Minimum optical phonon frequency and elastic constant C12 for a set of crystals that contain indium

We report calculated minimum optical phonon frequency and elastic constant C12 for 11 crystals that contain indium. Calculations used LDA in SIESTA.

```
crystal           min. optical phonon at Γ (cm⁻¹)  C12 (GPa)
ScInN2 (P3m1)                               122.7      131.6
In3Cu2 (P-3m1)                               78.6       94.5
InSe (R3m)                                   40.1       26.1
In4TeSeS2 (P3m1)                             27.3       26.4
AgInTe2 (I-42d)                              26.7       47.3
Ga3InSe4 (P3m1)                              23.9       29.6
In4Pt (Im-3m)                               −39.7       61.8
In4Sb3P (P-43m)                              41.5       40.7
In2O (Pn-3m)                                −94.1       52.2
GaInSb2 (R3m)                                36.1       32.9
InS (P6_3/mmc)                               24.3       29.0
```

ScInN2 has the highest minimum optical phonon frequency in the table (122.7 cm⁻¹), and In2O has the lowest minimum optical phonon frequency (−94.1 cm⁻¹). Within this table, minimum optical phonon frequency does not follow elastic constant C12 in any evident way.

Phonon frequencies with a negative sign correspond to imaginary modes and mark the structure as unstable in its present form.